We start from 8 crystals of space group P-31m. For each of them the table gives the density, elastic constant C12 and elastic constant C33, calculated at the SevenNet-l3i5 level with SevenNet 0.13.0.

```
crystal	density (g/cm³)	C12 (GPa)	C33 (GPa)
Zr10AlCd6Sn	7.3	97.85	160.8
CdPbSb4O12	6.4	106.42	102.1
ZnPbSb4O12	6.4	116.68	109.7
MgPbSb4O12	6.1	109.24	107.7
SrSb2O6	5.2	95.83	97.9
Ta5CrN6	13.5	204.94	696.2
Zr10AlIn6Sn	7.2	76.04	156.9
SrBi2O6	6.6	72.84	72.7
```

Crystals with a higher density mostly have a higher elastic constant C33 as well, although this is a tendency rather than a strict rule. A counterexample is found in SrBi2O6 and MgPbSb4O12: 6.6 g/cm³ against 6.1 g/cm³ in density, so SrBi2O6 has the higher density, but 72.7 GPa against 107.7 GPa in elastic constant C33, so its elastic constant C33 is lower.